Table of mean nearest-neighbour distance, density and density of states near the Fermi level, crystals of three elements

For 14 crystals of three elements, mean nearest-neighbour distance, density and density of states near the Fermi level were calculated with PBE, using GPAW. The results are tabulated below.

| crystal | structure | mean nearest-neighbour distance (Å) | density (g/cm³) | DOS within 0.2 eV of the Fermi level (states/eV per atom) |
|---|---|---|---|---|
| YFeTe3 | cubic perovskite | 2.793 | 6.4 | 1.37 |
| Cr2HF | P-4m2 | 1.841 | 4.8 | 1.12 |
| ZrVSi2 | Pmc2_1 | 2.511 | 5.2 | 0.67 |
| CoAgSn2 | Pmn2_1 | 2.648 | 8.4 | 0.57 |
| LaRu2Ge2 | I4/mmm | 2.633 | 8.5 | 0.48 |
| HfNiSi2 | P4/mmm | 2.712 | 8.4 | 0.47 |
| InAuSn2 | P-3m1 | 2.922 | 8.3 | 0.37 |
| AlCuPt | half-Heusler | 2.545 | 9.3 | 0.37 |
| Ti2AlC | P6_3/mmc | 2.305 | 4.0 | 0.35 |
| MnPdGe | P-62m | 2.576 | 8.6 | 0.31 |
| Mg2CuAg | P4/mmm | 2.783 | 5.3 | 0.29 |
| Pd3PtSi4 | P4mm | 2.473 | 8.9 | 0.22 |
| GaCuS2 | P3m1 | 2.287 | 4.2 | 0.15 |
| CdPbO2 | P4/mmm | 2.512 | 9.2 | 0.09 |

The highest density of states near the Fermi level in the table belongs to YFeTe3 (1.37 states/eV per atom), the lowest to CdPbO2 (0.09 states/eV per atom). Within these crystals, density of states near the Fermi level says little about density.